**Screening crystals that contain tellurium by Debye temperature, longitudinal speed of sound, Young's modulus and Poisson's ratio**

For each of 10 crystals that contain tellurium, we calculated the Debye temperature, longitudinal speed of sound, Young's modulus and Poisson's ratio with MACE-MPA-0, using MACE 0.3.16.

```
crystal            elastic Debye temperature (K)  longitudinal speed of sound (km/s)  Young's modulus (GPa)  Poisson's ratio
ZrHfTeSO2 (P2_1)                             255                                 4.4                     79             0.38
Cd6TeSe3S2 (P3m1)                            174                                 3.4                     36             0.35
LaCrTeO6 (P-31m)                             303                                 4.5                     69             0.34
Mg3Zn5Te8 (Pm)                               204                                 3.7                     46             0.32
Mg6TeSeO12 (R-3)                             619                                 7.4                    180             0.27
HfSn3Te8 (R-3m)                              133                                 2.4                     27             0.29
Mg4Te2SeS (P3m1)                             231                                 4.4                     40             0.35
La4Te3SO4 (Cm)                               212                                 4.0                     56             0.37
Zn3Te2Se (P3m1)                              220                                 3.8                     55             0.30
Zn5TeSe2S2 (Imm2)                            263                                 4.3                     64             0.31
```

Crystals with a higher Debye temperature tend to have a higher longitudinal speed of sound as well, though not without exceptions. Zn5TeSe2S2 goes against the trend when set beside Mg4Te2SeS. Its Debye temperature is higher, 263 K against 231 K, while its longitudinal speed of sound is lower, 4.3 km/s against 4.4 km/s. Mg6TeSeO12 has the highest Debye temperature in the set, at 619 K, while the lowest Debye temperature belongs to HfSn3Te8, at 133 K. For the other crystals the mean Debye temperature is 204 K, whereas the 4 crystals that contain oxygen average 347 K.